# Bulk modulus and elastic constant C13 across crystals that contain tantalum

Here we turn to 13 crystals that contain tantalum. Their bulk modulus and elastic constant C13, as calculated with PET-OMat-S in UPET 0.3.1, are listed in the table that follows.

| crystal | structure | bulk modulus (GPa) | C13 (GPa) |
|---|---|---|---|
| TaSnS8 | P422 | 41.97 | 13.41 |
| Ba2TaInO6 | P4/mmm | 133.41 | 76.61 |
| ScTaMnCo | P4mm | 153.27 | 82.08 |
| Ta5Mo3 | R32 | 210.69 | 172.70 |
| TaV5Si2C4 | P-3m1 | 217.64 | 157.28 |
| TiTaN2 | P-6 | 256.69 | 125.89 |
| Ti4TaC5 | R-3m | 257.88 | 147.46 |
| TaCrN2 | P-6 | 274.59 | 177.99 |
| ZrTa2N3 | P-6m2 | 275.03 | 227.59 |
| Ta5AlC6 | P-3m1 | 290.00 | 180.71 |
| ZrTa6C7 | R-3m | 295.20 | 196.23 |
| TaMoC2 | P-3m1 | 295.22 | 241.23 |
| HfTa5C6 | P-3m1 | 298.47 | 198.26 |

On the whole, crystals with a higher bulk modulus also tend to have a higher elastic constant C13, although the trend is not without exceptions. Looking closely, TiTaN2 and Ta5Mo3 do not fit the pattern. The bulk modulus is 256.69 GPa for TiTaN2 and 210.69 GPa for Ta5Mo3, while the elastic constant C13 is 125.89 GPa for TiTaN2 and 172.70 GPa for Ta5Mo3, so the elastic constant C13 of TiTaN2 is lower. Averaging over the 6 crystals that contain carbon, we obtain a bulk modulus of 275.74 GPa, whereas the rest of the table gives 192.24 GPa. The bulk modulus is highest for HfTa5C6, where it reaches 298.47 GPa, and lowest for TaSnS8, where it comes to 41.97 GPa. Calculations of this kind do not tell us whether all of these crystals can actually be made, and some of them exist only on paper.